In the table that follows, 11 crystals of space group R3 that contain oxygen are listed together with their shear modulus, transverse speed of sound and Poisson's ratio, as calculated with SevenNet-l3i5 in SevenNet.

```
crystal     shear modulus (GPa)  transverse speed of sound (km/s)  Poisson's ratio
AlIn3O6                   71.66                             3.322            0.310
GaIn2BiO6                 50.44                             2.587            0.344
YAl2GaO6                  79.60                             4.016            0.300
NaNb2AgO6                 23.69                             2.098            0.395
Ga2InBiO6                 52.57                             2.644            0.341
CaSc2HfO6                 67.85                             3.588            0.303
LiHfTiBiO6                45.09                             2.514            0.309
CaSc2ZrO6                 66.20                             4.024            0.305
CaSc2TiO6                 66.89                             4.230            0.311
VAl6GaO12                111.61                             5.099            0.288
LuY2ScO6                  66.15                             3.466            0.267
```

The shear modulus and the transverse speed of sound are broadly related in the same sense, a higher shear modulus usually going with a higher transverse speed of sound. Comparison of AlIn3O6 with CaSc2ZrO6 shows a departure from this pattern. The shear modulus of AlIn3O6 is higher (71.66 GPa compared with 66.20 GPa), whereas its transverse speed of sound is lower (3.322 km/s compared with 4.024 km/s). In the series CaSc2TiO6 4.230 km/s, CaSc2ZrO6 4.024 km/s, CaSc2HfO6 3.588 km/s, in which a single element is replaced by the next one down its group, the transverse speed of sound falls at each step. Of the crystals listed, 3 contain bismuth. Their mean transverse speed of sound is 2.582 km/s, against 3.730 km/s for the others.